## Change in volume per atom and distance to the site's neighbours in a set of germanium-doped crystals that contain phosphorus

The table below lists the change in volume per atom and distance to the site's neighbours of 8 germanium-doped crystals that contain phosphorus, and every value in it was calculated with r2SCAN+D3(BJ)-ATM in the unnamed plane-wave code.

| crystal | crystal structure | defect | change in volume (%) | mean distance to neighbours (Å) |
|---|---|---|---|---|
| Ba3BPO3 | P6_3/mmc | Ge-doped, cell of 48 atoms | 0.431 | 3.4744 |
| Ta4As3P | C2 | Ge-doped, cell of 32 atoms | 0.127 | 2.6070 |
| In6As5P | P3m1 | Ge-doped, cell of 48 atoms | −0.217 | 2.4946 |
| Al4GaInAs2P4 | C2 | Ge-doped, cell of 36 atoms | 0.238 | 2.4722 |
| Ga5As4P | Cm | Ge-doped, cell of 50 atoms | 0.041 | 2.3990 |
| Cu3PSe4 | I-42m | Ge-doped, cell of 32 atoms | 0.786 | 2.3822 |
| GaAlP2 | P-4m2 | Ge-doped, cell of 32 atoms | 0.023 | 2.3783 |
| Na3InP2O8 | C2/m | Ge-doped, cell of 56 atoms | 1.573 | 1.7437 |

- Of all the crystals listed, Ge-doped Ba3BPO3 has the largest distance to the site's neighbours (3.4744 Å) and Ge-doped Na3InP2O8 the smallest (1.7437 Å).
- The distance to the site's neighbours and the change in volume per atom do not seem to follow each other in any clear way for the crystals listed.
- The mean distance to the site's neighbours is 2.2368 Å for the 3 crystals that contain indium and 2.6482 Å for the crystals that remain.